This memo covers 7 crystals of space group P-3m1 that contain cobalt. Their Young's modulus, lattice parameter a and elastic constant C12 were calculated with the unnamed code using PBEsol, and the results are tabulated below.

| crystal | Young's modulus (GPa) | a (Å) | C12 (GPa) |
|---|---|---|---|
| CoCuSn2 | 125.73 | 3.98 | 97 |
| Co2RuSi6 | 159.43 | 3.77 | 155 |
| Fe2Co3Ge | 232.97 | 3.98 | 150 |
| AlGa2Co2 | 197.57 | 3.98 | 108 |
| Al3Co2 | 214.04 | 3.99 | 107 |
| AlCo2Ge2 | 190.29 | 4.02 | 92 |
| CoAuSn2 | 127.17 | 4.07 | 97 |

For elastic constant C12, the extremes are Co2RuSi6 at 155 GPa and AlCo2Ge2 at 92 GPa, the former being the highest and the latter the lowest in the table. On the whole, crystals with a larger lattice parameter a have a lower elastic constant C12. Al3Co2 and CoCuSn2 are an exception: the lattice parameter a of Al3Co2 is larger (3.99 Å against 3.98 Å), but its elastic constant C12 of 107 GPa is higher than that of CoCuSn2 (97 GPa). Splitting the table, the 3 crystals that contain aluminium give a mean elastic constant C12 of 102 GPa and the others 125 GPa. The lattice parameter a hardly differs between Fe2Co3Ge and Al3Co2 (3.98 Å, 3.99 Å), whereas the elastic constant C12 does (150 GPa, 107 GPa).